### Minimum direct gaps of crystals of four elements

The minimum direct gaps shown below were computed for 11 crystals of four elements using PBEsol in SIESTA. The mean atomic mass listed in the table follows from the formula alone and was not computed. A calculation of this type cannot tell us whether each crystal is possible to make. Some of those listed have only been described on paper.

| crystal | mean atomic mass (u) | minimum direct gap (eV) |
|---|---|---|
| GaInCu2Te4 (I-4) | 102.75 | 0.220 |
| ZrHfTi2S8 (Pm) | 51.83 | 0.422 |
| MgZnCd2O4 (Pm) | 47.31 | 0.556 |
| ZnHg2PbS4 (R3m) | 100.25 | 0.666 |
| CaZnCdSe3 (P3m1) | 75.80 | 1.110 |
| K2CuSbBr6 (Fm-3m) | 74.29 | 1.513 |
| MgGa4CdO8 (F-43m) | 38.83 | 2.225 |
| Ba2HfTiO6 (P4mm) | 59.70 | 2.463 |
| Li6SbAsO8 (P2) | 22.89 | 2.806 |
| La2ScAlO6 (P4/mmm) | 44.58 | 2.853 |
| HfSiGeO6 (P1) | 41.69 | 4.535 |

The largest minimum direct gap in the table belongs to HfSiGeO6 (4.535 eV), and the smallest to GaInCu2Te4 (0.220 eV). A larger minimum direct gap generally goes along with a lower mean atomic mass in this set. An example of an exception is provided by CaZnCdSe3 and ZrHfTi2S8. The minimum direct gap is larger for CaZnCdSe3 (1.110 eV) than for ZrHfTi2S8 (0.422 eV), but the mean atomic mass is higher for CaZnCdSe3, at 75.80 u against 51.83 u. The 6 crystals that contain oxygen have a mean minimum direct gap of 2.573 eV, compared with 0.786 eV for the rest.